**Table of minimum direct gap and effective electron mass for crystals of three elements**

The data cover 6 crystals of three elements. Their minimum direct gap and effective electron mass were computed in tblite 0.8.0 at the GFN1-xTB level. A prior relaxation with PBEsol provided the structures for these calculations.

| crystal | minimum direct gap (eV) | electron mass (mₑ) |
|---|---|---|
| Si4PbC5 (P3m1) | 2.86 | 0.976 |
| TiSi3C4 (P3m1) | 0.79 | 1.144 |
| Ag5BrCl4 (C2/m) | 1.90 | 0.609 |
| TiSi6C7 (R3m) | 0.84 | 1.671 |
| Si4SnC5 (P3m1) | 2.61 | 0.775 |
| Si4SnC5 (R3m) | 2.92 | 0.603 |

Among these crystals, the minimum direct gap is largest for Si4SnC5 (R3m) (2.92 eV). It is smallest for TiSi3C4 (0.79 eV). The minimum direct gap and the effective electron mass tend to move in opposite directions. Where the minimum direct gap is larger, the effective electron mass is mostly smaller. Against the trend, the effective electron mass of Si4PbC5 is larger than that of Ag5BrCl4, at 0.976 mₑ against 0.609 mₑ. This holds although the minimum direct gap of Si4PbC5 is larger, at 2.86 eV against 1.90 eV.